I calculated the minimum direct gaps of 8 crystals of space group Pmm2 that contain oxygen with AM05 in Quantum ESPRESSO 7.5, and the results are in the table below. The relaxation of the structures was done separately, with PBEsol, before these calculations. The mean atomic mass column does not come from the calculations but from the chemical formula.

```
crystal     mean atomic mass (u)  minimum direct gap (eV)
Nb2O5                      37.97                    2.111
WMoO6                      46.97                    0.576
Sr2HfTiO6                  49.76                    2.780
ZrHf2SiO8                  50.36                    1.740
Ba3Ti2SnO9                 51.36                    2.718
ZrHf2GeO8                  54.07                    1.078
ZrHf2SnO8                  57.91                    2.568
Ta2O5                      63.13                    2.644
```

In this table, the mean atomic mass and the minimum direct gap are not related in any clear way. With mean atomic masses of 49.76 u and 50.36 u, Sr2HfTiO6 and ZrHf2SiO8 hardly differ in this respect. In minimum direct gap, though, they are clearly apart: 2.780 eV for Sr2HfTiO6 and 1.740 eV for ZrHf2SiO8.